### Density and volume per atom computed for a set of crystals of four elements

For this entry we calculated the density and volume per atom of 10 crystals of four elements, using r2SCANh as implemented in the unnamed code. The mean atomic mass column is taken from the formula, not from any of the runs.

| crystal | structure | density (g/cm³) | mean atomic mass (u) | volume per atom (Å³) |
|---|---|---|---|---|
| InBi2BrO4 | P4/mmm | 8.388 | 84.6 | 16.7 |
| InSb2BrO4 | P4/mmm | 6.646 | 62.8 | 15.7 |
| TaCuAg2Te4 | P-42m | 6.486 | 121.3 | 31.1 |
| ScGa2InO6 | Imm2 | 5.873 | 39.5 | 11.2 |
| AlGaIn2Te4 | I-42m | 5.597 | 104.6 | 31.0 |
| ScGa2InSe6 | Imm2 | 5.133 | 77.3 | 25.0 |
| AlB2SbAs2 | P3m1 | 4.882 | 53.4 | 18.2 |
| AlB2SbP2 | P3m1 | 3.846 | 38.7 | 16.7 |
| ScGa2InS6 | Imm2 | 3.812 | 49.2 | 21.4 |
| CuAgSi4P6 | Cm | 3.501 | 39.1 | 18.6 |

No crystal in the table has a density above that of InBi2BrO4 (8.388 g/cm³) or below that of CuAgSi4P6 (3.501 g/cm³). On the whole, the density goes up as the mean atomic mass goes up. Expect some exceptions. An exception to watch for is AlGaIn2Te4. Its mean atomic mass of 104.6 u is above the 62.8 u of InSb2BrO4, and still its density (5.597 g/cm³) is lower than that of InSb2BrO4 (6.646 g/cm³). Although the atoms of AlGaIn2Te4 are heavier, it is the less dense of the two because they take up more room, with a volume per atom of 31.0 Å³ against 15.7 Å³ for InSb2BrO4. Density is the mean atomic mass divided by the volume per atom, so this fully accounts for it. Another case is TaCuAg2Te4 against InBi2BrO4. With 121.3 u, TaCuAg2Te4 has a higher mean atomic mass than InBi2BrO4 with 84.6 u, and still the density of TaCuAg2Te4, 6.486 g/cm³, is lower than that of InBi2BrO4, 8.388 g/cm³. The volume per atom of TaCuAg2Te4 is 31.1 Å³, against 16.7 Å³ for InBi2BrO4. That is why TaCuAg2Te4 is the less dense of the two even though its atoms are heavier, as density is mean atomic mass divided by volume per atom. For ScGa2InO6 the mean atomic mass is 39.5 u and the density is 5.873 g/cm³. For CuAgSi4P6 the mean atomic mass is almost the same, 39.1 u, but the density is 3.501 g/cm³.